## Crystals that contain hafnium: computed formation energy and elastic constant C33

For 10 crystals that contain hafnium, the formation energy and elastic constant C33 were calculated with PET-OMat-S using UPET 0.3.1. The values are given below.

```
crystal	structure	formation energy (eV/atom)	C33 (GPa)
HfTiC2	P4/mmm	-0.874	479
Hf3Sn3N8	R3	-0.623	197
Hf5VC4	P-3m1	-0.641	323
Zr2Hf2VN5	R-3m	-1.648	392
ZrHfTi2Re8	P3m1	-0.307	368
Hf2Ti4CN	P-3m1	-0.698	194
Hf3Nb3SnSb	R3	-0.218	172
HfTi4CN4	R3m	-1.611	447
HfCrN2	P-3m1	-0.928	474
HfTi6C7	R-3m	-0.864	438
```

Of all entries, Hf3Nb3SnSb has the highest formation energy, at -0.218 eV/atom, while Zr2Hf2VN5 has the lowest formation energy, at -1.648 eV/atom. A higher elastic constant C33 mostly goes together with a lower formation energy in this table. A counterexample is given by HfTiC2 and Zr2Hf2VN5. Although HfTiC2 has the higher elastic constant C33 (479 GPa against 392 GPa), a higher formation energy is obtained for it (-0.874 eV/atom against -1.648 eV/atom). Likewise, for ZrHfTi2Re8 and Hf2Ti4CN the elastic constant C33 is higher for ZrHfTi2Re8 (368 GPa against 194 GPa), while the formation energy of ZrHfTi2Re8 is higher (-0.307 eV/atom against -0.698 eV/atom). Averaged over the 5 crystals that contain nitrogen, the formation energy comes to -1.102 eV/atom, while the other crystals give a mean of -0.581 eV/atom.